**Calculated effective hole mass and minimum direct gap of crystals of three elements**

This entry collects the effective hole mass and minimum direct gap of 8 crystals of three elements. The values are results of LDA calculations performed with CP2K. The crystal structures had previously been relaxed with HSE06, and these calculations were made on the relaxed structures.

| crystal | hole mass (mₑ) | minimum direct gap (eV) |
|---|---|---|
| SnPb3O6 (R-3) | 1.200 | 1.3 |
| CdSiP2 (I-42d) | 0.257 | 1.3 |
| Ga4InP5 (R3m) | 0.209 | 0.8 |
| Zn2HgS3 (P1) | 0.528 | 0.8 |
| MgHgTe2 (I-42d) | 0.160 | 0.7 |
| GaAlSb2 (I-42d) | 0.093 | 0.6 |
| Ga2In3P5 (I-4m2) | 0.121 | 0.6 |
| Cd5S4O (I-4m2) | 0.177 | 0.4 |

At the upper end of the range in effective hole mass stands SnPb3O6, with 1.200 mₑ. At the lower end stands GaAlSb2, with 0.093 mₑ. In general, a larger minimum direct gap is accompanied by a larger effective hole mass, though the relation is not strict. An exception is found in GaAlSb2 and Cd5S4O. The minimum direct gap of GaAlSb2 is larger (0.6 eV against 0.4 eV), but its effective hole mass, at 0.093 mₑ, is smaller than that of Cd5S4O, at 0.177 mₑ. Of the crystals listed, 3 contain gallium. Their mean effective hole mass is 0.141 mₑ, compared with 0.464 mₑ for the others.